## Calculated ionisation energy, surface energy and band gap of films that contain cadmium

We report the ionisation energy, surface energy and band gap of 8 films that contain cadmium, calculated at the r2SCAN+D3(BJ) level with the unnamed code.

```
crystal          crystal structure    film  ionisation energy (eV)  surface energy (J/m²)  band gap (eV)
ZnCd2Se2S(100)               I-4m2   4.2 Å                     5.9                   0.46          2.348
ScInCdO4(11-20)                R3m   8.5 Å                     5.6                   1.30          2.021
Zn4CdTe4Se(100)               Imm2   4.3 Å                     5.7                   0.38          2.706
CdSO4(100)                  Pmn2_1   6.5 Å                     7.9                   0.61          3.658
CdF2(110)                 fluorite   9.5 Å                     7.6                   0.82          3.601
BaCdPF(100)                 P4/nmm  13.1 Å                     3.7                   0.89          1.393
ZnCdSeS(11-20)                 R3m  12.0 Å                     5.9                   0.42          1.919
CdCN2(11-20)                  R-3m  15.9 Å                     5.0                   0.71          2.548
```

CdSO4(100) shows the highest ionisation energy of the set (7.9 eV). At the other end lies BaCdPF(100), with 3.7 eV. A larger band gap is, for the most part, accompanied by a higher ionisation energy. Comparing CdCN2(11-20) with ZnCdSeS(11-20) illustrates a departure from the trend. With a band gap of 2.548 eV against 1.919 eV, CdCN2(11-20) might be expected to follow the pattern, yet its ionisation energy of 5.0 eV is lower than the 5.9 eV found for ZnCdSeS(11-20).